**Mean nearest-neighbour distance and surface energy in films that contain nickel**

Calculations with MEAM in LAMMPS 22 Jul 2025 gave the mean nearest-neighbour distance and surface energy of 7 films that contain nickel. The table shows the results.

| crystal | crystal structure | film | mean nearest-neighbour distance (Å) | surface energy (J/m²) |
|---|---|---|---|---|
| Fe4Ni(100) | C2/m | 11.6 Å | 2.44 | 2.30 |
| FeCo8Ni3(10-10) | P-31m | 11.1 Å | 2.43 | 2.11 |
| AlNi3(311) | Cu3Au type | 6.4 Å | 2.46 | 2.08 |
| CoNi(110) | P4/mmm | 6.9 Å | 2.43 | 1.98 |
| MnNi3(111) | Cu3Au type | 8.2 Å | 2.49 | 1.56 |
| MnNi(110) | CsCl type | 10.3 Å | 2.46 | 1.41 |
| NiCu2(001) | I4/mmm | 10.6 Å | 2.51 | 1.39 |

The mean nearest-neighbour distance and the surface energy tend to move in opposite directions. A larger mean nearest-neighbour distance usually goes with a lower surface energy. An exception is Fe4Ni(100). Its mean nearest-neighbour distance of 2.44 Å is larger than the 2.43 Å of CoNi(110). Its surface energy of 2.30 J/m² is higher than the 1.98 J/m² of CoNi(110).